This table lists the band gaps of 16 crystals that contain silicon. The values were calculated with PBE0 in VASP. The atomic positions and cells were relaxed with PBEsol beforehand. The calculations did not produce the mean atomic mass. It was worked out from the formula.

| crystal | structure | band gap (eV) | mean atomic mass (u) |
|---|---|---|---|
| SiO2 | C2 | 8.3 | 20 |
| TiSi2C3 | P3m1 | 2.7 | 23 |
| Si3GeO8 | C2/m | 6.7 | 24 |
| YScSi2O7 | C2 | 7.5 | 27 |
| Mg3SiGe2N6 | P31c | 2.5 | 28 |
| Mg3SiGe2N6 | P31m | 2.5 | 28 |
| Mg3ZnSi4P8 | P1 | 3.1 | 31 |
| SiGe2SnO8 | P1 | 5.6 | 35 |
| SnSiO4 | I-4 | 5.8 | 35 |
| Si5Ge | C2/m | 1.6 | 36 |
| HfSiGeO6 | P2 | 6.8 | 42 |
| Si2Ge | I4_1/amd | 1.8 | 43 |
| Si5GeSn2 | P1 | 1.4 | 56 |
| HfSiC2 | R3m | 2.7 | 58 |
| SiGe7 | P3m1 | 1.4 | 67 |
| Sr2Si | antifluorite | 1.3 | 68 |

SiO2 has a band gap of 8.3 eV. This is the largest band gap in the table. Sr2Si has the smallest band gap, at 1.3 eV. In most cases, a higher mean atomic mass goes with a smaller band gap.

One exception can be seen when HfSiGeO6 is compared with TiSi2C3. HfSiGeO6 has the higher mean atomic mass, 42 u against 23 u. But its band gap is larger, 6.8 eV against 2.7 eV. A mean band gap of 6.8 eV is found for the 6 crystals that contain oxygen. The remaining crystals give a mean of 2.1 eV. We should keep one limit in mind. These calculations cannot tell whether each crystal can actually be made. Some are only known on paper.